This table gives calculated band gap, formation energy and volume per atom for 18 crystals that contain calcium. The method is r2SCAN, and the calculations were done in VASP 6.6.1. The mean atomic mass is not a calculated result. It follows from the chemical formula.

```
crystal	structure	band gap (eV)	formation energy (eV/atom)	volume per atom (Å³)	mean atomic mass (u)
BaCaHf2O6	I-42m	4.7	-3.70	13.624	63.0
CaTiO3	R3m	2.7	-3.43	11.587	27.2
Ca2TiSnO6	R3	3.7	-2.95	12.843	34.3
Sr2CaMoO6	Fm-3m	2.5	-2.91	14.075	40.7
CaMoO4	I4_1/amd	4.2	-2.75	14.978	33.3
SrCaC2O6	Pmc2_1	5.5	-2.47	12.379	24.8
BaCaSn2O6	Amm2	1.9	-2.44	13.645	51.1
KCa4AsO3	P-6m2	1.6	-2.12	23.981	35.8
Ca3SnSe4	Pm-3m	0.3	-1.85	26.538	69.4
CaZnCd2O4	P-42m	1.2	-1.74	15.428	49.3
SrCaAsI	Pmm2	1.0	-1.38	44.669	82.4
CaTiN2	P3m1	1.9	-1.38	12.763	29.0
Ca3P2	P-3m1	1.7	-1.31	26.611	36.4
Ca3LaSi8	P-4m2	0.0	-0.48	20.941	40.3
Ca2In	Pnma	0.0	-0.47	32.234	65.0
CaSi2	CdI2 type	0.0	-0.41	21.482	32.1
CaHgGeSb2	P-6m2	0.0	-0.21	30.751	111.4
CaGa6	Pm-3m	0.0	0.14	29.242	65.5
```

As a rule here, the formation energy is lower in crystals whose band gap is larger. Not every crystal fits. SrCaC2O6 has the larger band gap (5.5 eV, against 2.7 eV for CaTiO3) but the higher formation energy (-2.47 eV/atom, against -3.43 eV/atom).